Calculated minimum direct gaps of crystals of two elements

Listed here are 12 crystals of two elements with their minimum direct gaps. The values were calculated with TASK, using GPAW. Structural relaxation had been carried out earlier with r2SCAN. Mean atomic masses are derived from the formulae, not from the calculations.

| crystal | structure | minimum direct gap (eV) | mean atomic mass (u) |
|---|---|---|---|
| Ru2Ge3 | P-4c2 | 0.412 | 84.0 |
| BaSi2 | P4_332 | 0.461 | 64.5 |
| SiSn | Pnnm | 0.774 | 73.4 |
| Si7C | I-42m | 0.803 | 26.1 |
| Si7Sn | I-42m | 1.096 | 39.4 |
| Si7Ge | I-42m | 1.156 | 33.7 |
| Sr3P4 | Fdd2 | 1.579 | 55.3 |
| YN | P6_3/mmc | 1.987 | 51.5 |
| K3Sb | P6_3/mmc | 2.191 | 59.8 |
| Cs3Sb | P6_3/mmc | 2.221 | 130.1 |
| ZnS | P6_3mc | 3.840 | 48.7 |
| SrS | rock salt | 4.516 | 59.8 |

No crystal in the table exceeds the minimum direct gap of SrS, which is 4.516 eV, and none falls below that of Ru2Ge3, which is 0.412 eV. The minimum direct gap and the mean atomic mass show no clear relation in this table. The minimum direct gaps of K3Sb and Cs3Sb, 2.191 eV and 2.221 eV, are nearly equal, whereas their mean atomic masses, 59.8 u and 130.1 u, are distinctly apart.